## Calculated elastic constant C33, lattice parameter c, elastic constant C44 and volume per atom of crystals with the hcp structure

Below are elastic constant C33, lattice parameter c, elastic constant C44 and volume per atom for 13 crystals with the hcp structure, as obtained from calculations with PBEsol in the unnamed plane-wave code.

| crystal | C33 (GPa) | c (Å) | C44 (GPa) | volume per atom (Å³) |
|---|---|---|---|---|
| Os | 890 | 4.31 | 276 | 13.89 |
| Re | 712 | 4.45 | 174 | 14.56 |
| Fe | 675 | 3.84 | 191 | 9.81 |
| Tc | 587 | 4.36 | 147 | 14.01 |
| Be | 384 | 3.55 | 169 | 7.84 |
| Pd | 301 | 4.57 | 33 | 14.62 |
| Cu | 300 | 4.12 | 50 | 11.33 |
| Zr | 173 | 5.12 | 22 | 22.46 |
| Sc | 106 | 5.08 | 32 | 23.63 |
| Lu | 102 | 5.35 | 35 | 27.52 |
| Y | 84 | 5.59 | 26 | 31.36 |
| Gd | 76 | 5.70 | 22 | 31.34 |
| Mg | 70 | 5.10 | 19 | 22.51 |

Of all entries, Y shows the largest volume per atom (31.36 Å³) and Be the smallest (7.84 Å³). Volume per atom and lattice parameter c tend to move together here. Crystals with a larger volume per atom mostly show a larger lattice parameter c. Sc and Zr do not follow this tendency. Sc has the larger volume per atom (23.63 Å³ against 22.46 Å³), but its lattice parameter c is smaller (5.08 Å against 5.12 Å).